The following table reports calculated densities of states near the Fermi level for 6 crystals that contain lithium, obtained with WC in FLEUR MaX-R8.1. The geometries underlying these results were relaxed with LDA in a preceding step. Unlike the other columns, the mean atomic mass does not result from the calculations and is obtained from the formula alone.

| crystal | structure | mean atomic mass (u) | DOS within 0.2 eV of the Fermi level (states/eV per atom) |
|---|---|---|---|
| LiInO | P4/mmm | 45.9 | 0.14 |
| LiPbBi | half-Heusler | 141.0 | 0.26 |
| LiAg3 | I4/mmm | 82.6 | 0.27 |
| LiHg3 | P6_3/mmc | 152.2 | 0.28 |
| LiCdAu2Pt4 | Pmmm | 161.7 | 0.50 |
| Li2Cl3 | R-3c | 24.0 | 1.01 |

Within this set, the density of states near the Fermi level and the mean atomic mass show no clear relation to each other. With a density of states near the Fermi level of 1.01 states/eV per atom, Li2Cl3 stands at the upper end of the range, while LiInO, at 0.14 states/eV per atom, marks the lower end.